Values of formation energy, mean nearest-neighbour distance and elastic constant C33 in a set of crystals of space group I-42d

Below are MACE-MPA-0 values of formation energy, mean nearest-neighbour distance and elastic constant C33 for 9 crystals of space group I-42d, all calculated with MACE 0.3.16.

| crystal | formation energy (eV/atom) | mean nearest-neighbour distance (Å) | C33 (GPa) |
|---|---|---|---|
| B2CS | -0.11 | 1.754 | 326.97 |
| BePbN2 | 0.05 | 1.898 | 200.86 |
| Cd2GeO4 | -1.50 | 1.914 | 97.76 |
| MgTiN2 | -1.29 | 1.981 | 170.73 |
| GeS2 | -0.32 | 2.253 | 41.90 |
| ScAgS2 | -1.11 | 2.492 | 53.62 |
| MgGeAs2 | -0.27 | 2.517 | 59.55 |
| ZnSnAs2 | -0.20 | 2.533 | 79.89 |
| MgCdSe2 | -0.94 | 2.624 | 54.11 |

B2CS has the highest elastic constant C33 (326.97 GPa) and GeS2 the lowest elastic constant C33 (41.90 GPa). In most cases, the larger the mean nearest-neighbour distance, the lower the elastic constant C33. Compared with GeS2, ZnSnAs2 has a larger mean nearest-neighbour distance (2.533 Å versus 2.253 Å) and yet a higher elastic constant C33 (79.89 GPa versus 41.90 GPa). The 3 crystals that contain germanium have a mean elastic constant C33 of 66.40 GPa, the others one of 147.70 GPa.